Crystals of space group Imm2: transverse speed of sound and Young's modulus

The transverse speed of sound and Young's modulus below are computed values. We got them with PET-OMAD-S in UPET 0.3.1, for 12 crystals of space group Imm2. The mean atomic mass isn't a calculated result. It follows straight from the formula.

```json
[
  {"crystal": "NbAg3Se4", "transverse speed of sound (km/s)": 1.2, "Young's modulus (GPa)": 23.04, "mean atomic mass (u)": 92},
  {"crystal": "Cd2HgSe2S", "transverse speed of sound (km/s)": 1.5, "Young's modulus (GPa)": 40.23, "mean atomic mass (u)": 103},
  {"crystal": "Si3Sn7", "transverse speed of sound (km/s)": 1.6, "Young's modulus (GPa)": 45.08, "mean atomic mass (u)": 92},
  {"crystal": "Al3Sb2P", "transverse speed of sound (km/s)": 2.9, "Young's modulus (GPa)": 79.84, "mean atomic mass (u)": 59},
  {"crystal": "GaIn2AsN2", "transverse speed of sound (km/s)": 2.5, "Young's modulus (GPa)": 105.28, "mean atomic mass (u)": 67},
  {"crystal": "Al2BP3", "transverse speed of sound (km/s)": 4.7, "Young's modulus (GPa)": 143.36, "mean atomic mass (u)": 26},
  {"crystal": "B3Sb2As", "transverse speed of sound (km/s)": 3.6, "Young's modulus (GPa)": 184.85, "mean atomic mass (u)": 58},
  {"crystal": "Ti2NbMoN2", "transverse speed of sound (km/s)": 3.7, "Young's modulus (GPa)": 244.15, "mean atomic mass (u)": 52},
  {"crystal": "YScInN3", "transverse speed of sound (km/s)": 4.0, "Young's modulus (GPa)": 249.78, "mean atomic mass (u)": 48},
  {"crystal": "In2B3N5", "transverse speed of sound (km/s)": 4.4, "Young's modulus (GPa)": 307.62, "mean atomic mass (u)": 33},
  {"crystal": "W4SiGe7", "transverse speed of sound (km/s)": 3.4, "Young's modulus (GPa)": 341.23, "mean atomic mass (u)": 106},
  {"crystal": "Hf2NbCN2", "transverse speed of sound (km/s)": 3.6, "Young's modulus (GPa)": 396.96, "mean atomic mass (u)": 82}
]
```

Put the transverse speed of sound next to the Young's modulus. Mostly, when one goes up, so does the other. The trend isn't perfect. Compare Al2BP3 with W4SiGe7. Transverse speed of sound: 4.7 km/s and 3.4 km/s. Young's modulus: 143.36 GPa and 341.23 GPa. So Al2BP3 has the higher transverse speed of sound, but its Young's modulus is lower. Mean Young's modulus: 260.76 GPa for the 5 crystals that contain nitrogen, 122.52 GPa for the others. For the Young's modulus, the two ends are Hf2NbCN2 at 396.96 GPa and NbAg3Se4 at 23.04 GPa.